Here we list 12 crystals that contain caesium together with their band gaps. The values are results of LDA calculations that we run in GPAW 26.7.0. The crystal structures used here are relaxed beforehand with PBEsol. The mean atomic mass is not a calculated result. It follows from the formula.

```json
[
  {"crystal": "Cs2WCl6 (Fm-3m)", "band gap (eV)": 0.00, "mean atomic mass (u)": 73.6},
  {"crystal": "Cs2YAsSe (P-6m2)", "band gap (eV)": 0.00, "mean atomic mass (u)": 101.7},
  {"crystal": "CsPbBr3 (cubic perovskite)", "band gap (eV)": 1.34, "mean atomic mass (u)": 116.0},
  {"crystal": "Cs3AgO (P6_3/mmc)", "band gap (eV)": 1.46, "mean atomic mass (u)": 104.5},
  {"crystal": "CsHgBr3 (P6_3/mmc)", "band gap (eV)": 1.54, "mean atomic mass (u)": 114.6},
  {"crystal": "CsLiTa2O6 (P4/mmm)", "band gap (eV)": 1.89, "mean atomic mass (u)": 59.8},
  {"crystal": "CsAgCl2 (Cmcm)", "band gap (eV)": 2.10, "mean atomic mass (u)": 77.9},
  {"crystal": "CsSbP2O8 (P-3)", "band gap (eV)": 3.14, "mean atomic mass (u)": 37.1},
  {"crystal": "Cs2YAgCl6 (Fm-3m)", "band gap (eV)": 3.54, "mean atomic mass (u)": 67.5},
  {"crystal": "Cs2CdTe2O6 (R-3m)", "band gap (eV)": 3.59, "mean atomic mass (u)": 66.3},
  {"crystal": "CsReO4 (I4_1/amd)", "band gap (eV)": 4.12, "mean atomic mass (u)": 63.9},
  {"crystal": "CsKHfF6 (P3m1)", "band gap (eV)": 7.04, "mean atomic mass (u)": 51.6}
]
```

In most cases, a higher mean atomic mass goes together with a smaller band gap. The tendency does not hold for CsHgBr3 and Cs2WCl6. With 114.6 u against 73.6 u, CsHgBr3 has the higher mean atomic mass, yet its band gap (1.54 eV) is larger than that of Cs2WCl6 (0.00 eV). Calculations of this kind do not show whether all of these crystals can be made, and some of them exist only on paper.